## Density, mean nearest-neighbour distance and formation energy of crystals that contain germanium

Below are density, mean nearest-neighbour distance and formation energy of 13 crystals that contain germanium. None of the values is measured. They were computed in CP2K 2026.2 with PBEsol. Mean atomic mass comes from the chemical formula, not from the calculations.

| crystal | structure | density (g/cm³) | mean atomic mass (u) | mean nearest-neighbour distance (Å) | formation energy (eV/atom) |
|---|---|---|---|---|---|
| SiGe3C2 | P3m1 | 4.5 | 45.0 | 2.09 | 1.323 |
| TaSi4Ge4C | Cm | 5.1 | 59.6 | 2.21 | 0.338 |
| In2Ge | antifluorite | 6.3 | 100.8 | 2.95 | 0.098 |
| Cu2GeSe3 | Cm | 5.5 | 72.8 | 2.39 | -0.160 |
| NiRuGe2 | P2_1 | 9.3 | 76.3 | 2.44 | -0.253 |
| Ni3RuSi3Ge | R3 | 7.5 | 54.3 | 2.38 | -0.468 |
| Pt2SiGe | Pmc2_1 | 12.9 | 122.7 | 2.44 | -0.581 |
| Ti2PdPtSiGe | Pmm2 | 8.1 | 83.0 | 2.54 | -0.821 |
| Hf2Si3GeN8 | Pm | 5.9 | 44.7 | 1.81 | -1.091 |
| ZrTiGe2O6 | I4mm | 4.8 | 38.0 | 1.96 | -2.301 |
| HfSiGeSnO8 | I-4m2 | 6.4 | 43.8 | 1.78 | -2.347 |
| HfSiGeO6 | P2 | 3.8 | 41.7 | 1.70 | -2.484 |
| Y2Ge2O7 | C2/m | 4.6 | 39.6 | 1.86 | -2.615 |

The largest mean nearest-neighbour distance belongs to In2Ge, at 2.95 Å. The smallest belongs to HfSiGeO6, at 1.70 Å. Sorting by mean atomic mass roughly sorts by mean nearest-neighbour distance too. The crystals with a higher mean atomic mass mostly show a larger mean nearest-neighbour distance. HfSiGeSnO8 goes against this trend. Its mean atomic mass is higher than that of ZrTiGe2O6, 43.8 u against 38.0 u. Yet its mean nearest-neighbour distance is smaller, 1.78 Å against 1.96 Å.